# Effective electron mass and band gap of crystals that contain boron

Let's look at 11 crystals that contain boron. We use VASP with r2SCAN to calculate their effective electron mass and band gap, and the table sums them up. We take the crystal structures as relaxed beforehand with PBEsol, and compute everything here on top of them. Unlike the other columns, the mean atomic mass follows from the formula rather than from the calculations.

```
crystal           electron mass (mₑ)  mean atomic mass (u)  band gap (eV)
GaB2PN2 (Cm)                     0.7                 25.06            1.1
Y3Sc2B3N8 (Pm)                   0.4                 31.32            1.0
BSbO4 (I4_1/amd)                 0.3                 32.76            2.2
YScBN3 (Imm2)                    0.4                 31.12            1.1
VBS4 (I-4)                       0.8                 31.67            0.8
Sc2Al3B3N8 (Pm)                  1.4                 19.71            2.5
BN (zinc blende)                 0.4                 12.41            5.0
AlB4N5 (R3m)                     0.5                 14.03            3.2
InBN2 (P3m1)                     0.2                 38.41            1.1
AlIn2BN4 (Cm)                    0.2                 40.43            1.0
InBSbP (P3m1)                    0.3                 69.59            0.4
```

The table shows a clear tendency. Crystals whose band gap is larger mostly have a mean atomic mass that is lower. One exception shows up with InBN2 and Y3Sc2B3N8: InBN2 has the larger band gap (1.1 eV against 1.0 eV), and still its mean atomic mass is higher, 38.41 u against 31.32 u. The same thing happens with BSbO4 and GaB2PN2. Going from GaB2PN2 to BSbO4, the band gap rises from 1.1 eV to 2.2 eV, and still the mean atomic mass of BSbO4, at 32.76 u, is higher than the 25.06 u of GaB2PN2. If we scan the band gap column, BN comes out on top and InBSbP ends up at the bottom. If we split the table, the 3 crystals that contain indium average 0.8 eV in band gap, while the rest average 2.1 eV.